Minimum optical phonon frequency and density for crystals of space group P-3m1

The data set covers 14 crystals of space group P-3m1. Their minimum optical phonon frequency and density are computed values, from MACE-MPA-0 calculations run in MACE.

\begin{tabular}{lrr}
\hline
crystal & min. optical phonon at Γ (cm⁻¹) & density (g/cm³) \\
\hline
Y2O3 & 132 & 5.4 \\
Zr2GeO6 & -128 & 6.0 \\
ZnCu2SnO4 & 41 & 5.7 \\
ScIn2N3 & 92 & 7.0 \\
HfW2MoN4 & 73 & 13.7 \\
VMo3N4 & 113 & 8.4 \\
Al2GaInO6 & 94 & 5.3 \\
Zr2HfS6 & 42 & 5.5 \\
Li2InRhO4 & -131 & 4.7 \\
Ba2SrTi3O9 & -199 & 5.6 \\
La2ScAl3O9 & -267 & 5.7 \\
ZrTi2Pb3O9 & -128 & 7.8 \\
YbLuAl2O6 & 67 & 7.1 \\
LaBiO3 & 29 & 8.1 \\
\hline
\end{tabular}

There is no discernible trend connecting minimum optical phonon frequency with density in this set.

Negative values in the table of phonon frequencies denote imaginary frequencies, which indicate that the structure is not stable in this form. Whether each of these crystals can be made is not shown by the calculations, and some of them exist only on paper.